Table of density of states near the Fermi level and work function for films with (10-10) faces

In VASP, we ran r2SCAN calculations on 10 films with (10-10) faces. The table holds the resulting density of states near the Fermi level and work function. The structures used here come from an earlier relaxation with PBEsol, not with the method of the present calculations.

| crystal | crystal structure | film | DOS within 0.2 eV of the Fermi level (states/eV per atom) | work function (eV) |
|---|---|---|---|---|
| YGaPt2(10-10) | – | 11 Å, Pt at the surface | 0.453 | 3.656 |
| CrTe(10-10) | NiAs type | 14.0 Å | 0.332 | 4.629 |
| Hf(10-10) | hcp | 11.0 Å | 1.231 | 3.919 |
| WMo2(10-10) | CdI2 type | 7.7 Å | 0.779 | 4.192 |
| Pd(10-10) | hcp | 18.8 Å | 2.090 | 5.176 |
| In(10-10) | P6_3/mmc | 8.6 Å | 0.493 | 3.924 |
| Sr5Mg(10-10) | R32 | 4.0 Å | 1.368 | 2.576 |
| Ni2P(10-10) | P-62m | 10.1 Å | 0.533 | 5.015 |
| NiRu(10-10) | R-3m | 3.7 Å | 1.877 | 4.706 |
| TiMoN2(10-10) | P-3m1 | 4.9 Å | 0.476 | 4.303 |

For these crystals, knowing the density of states near the Fermi level tells you little about the work function. Of all crystals in the table, Pd(10-10) has the highest density of states near the Fermi level (2.090 states/eV per atom), and CrTe(10-10) has the lowest density of states near the Fermi level (0.332 states/eV per atom).